### Formation energy, effective electron mass, mean nearest-neighbour distance and density of crystals that contain scandium

The formation energy, effective electron mass, mean nearest-neighbour distance and density of 13 crystals that contain scandium in this table come from PBE calculations in the unnamed code.

<table>
<tr><th>crystal</th><th>structure</th><th>formation energy (eV/atom)</th><th>electron mass (mₑ)</th><th>mean nearest-neighbour distance (Å)</th><th>density (g/cm³)</th></tr>
<tr><td>ScBi3Se2O4</td><td>Amm2</td><td>-1.40</td><td>0.5</td><td>2.39</td><td>8.13</td></tr>
<tr><td>YSc2GaN4</td><td>R3m</td><td>-1.30</td><td>0.3</td><td>2.26</td><td>5.34</td></tr>
<tr><td>Sc7InN8</td><td>C2/m</td><td>-1.60</td><td>0.3</td><td>2.24</td><td>4.81</td></tr>
<tr><td>YSc2GaN4</td><td>I4/mmm</td><td>-1.26</td><td>0.3</td><td>2.19</td><td>5.25</td></tr>
<tr><td>Sc3Al2N5</td><td>C2/m</td><td>-1.50</td><td>0.3</td><td>2.09</td><td>4.14</td></tr>
<tr><td>KScF4</td><td>I-4m2</td><td>-3.46</td><td>2.4</td><td>2.07</td><td>2.51</td></tr>
<tr><td>LuSc2AlO6</td><td>R3</td><td>-3.31</td><td>2.0</td><td>2.01</td><td>5.57</td></tr>
<tr><td>ScAl2InN4</td><td>Pm</td><td>-1.00</td><td>0.3</td><td>1.96</td><td>4.40</td></tr>
<tr><td>ScAl2Ga2InN6</td><td>Cm</td><td>-0.80</td><td>0.2</td><td>1.96</td><td>4.86</td></tr>
<tr><td>YScAl2O6</td><td>Imm2</td><td>-3.21</td><td>1.5</td><td>1.95</td><td>4.67</td></tr>
<tr><td>ScNbO4</td><td>C2/c</td><td>-3.04</td><td>1.5</td><td>1.94</td><td>4.96</td></tr>
<tr><td>ScAlGa6O12</td><td>P1</td><td>-2.13</td><td>0.3</td><td>1.88</td><td>5.11</td></tr>
<tr><td>ScInSiGeO7</td><td>P1</td><td>-2.36</td><td>0.4</td><td>1.77</td><td>4.46</td></tr>
</table>

Formation energy ranges from -3.46 eV/atom for KScF4 to -0.80 eV/atom for ScAl2Ga2InN6. Where the effective electron mass is larger, the formation energy is usually lower. ScBi3Se2O4 does not fit this trend. Its effective electron mass is larger than that of ScAlGa6O12 (0.5 mₑ against 0.3 mₑ), yet its formation energy is higher (-1.40 eV/atom against -2.13 eV/atom). Mean formation energy: -1.24 eV/atom for the 6 crystals that contain nitrogen, -2.70 eV/atom for the rest.